Calculations with PW91 in VASP 6.6.1 provided the band gaps of 10 crystals that contain germanium, which are summarized in the table below. The crystal structures used here had been relaxed beforehand with r2SCAN. Unlike the other columns, the mean atomic mass is taken from the formula and not from the calculations. It should be kept in mind that these calculations do not establish whether each crystal can actually be made. Some are known only as computed structures.

\begin{tabular}{lrrr}
\hline
crystal & structure & mean atomic mass (u) & band gap (eV) \\
\hline
Si3GeC2 & Cc & 30.2 & 0.20 \\
Si3GeSnC3 & Pm & 39.0 & 0.00 \\
Ti2Si3Ge & P2/c & 42.1 & 0.00 \\
Ge3Sn9O16 & C222 & 55.1 & 1.47 \\
Cs4GeSnCl12 & R-3m & 63.8 & 2.43 \\
SiGe5 & Imm2 & 65.2 & 0.36 \\
PdRuGe2 & Pmn2\_1 & 88.2 & 0.00 \\
Cs4GeSnI7Cl5 & P1 & 99.4 & 0.59 \\
GeSb2Te2Se2 & Imm2 & 104.2 & 0.00 \\
IrMoGe2 & P2\_1 & 108.4 & 0.00 \\
\hline
\end{tabular}

In this table, the mean atomic mass and the band gap show no clear relation to each other.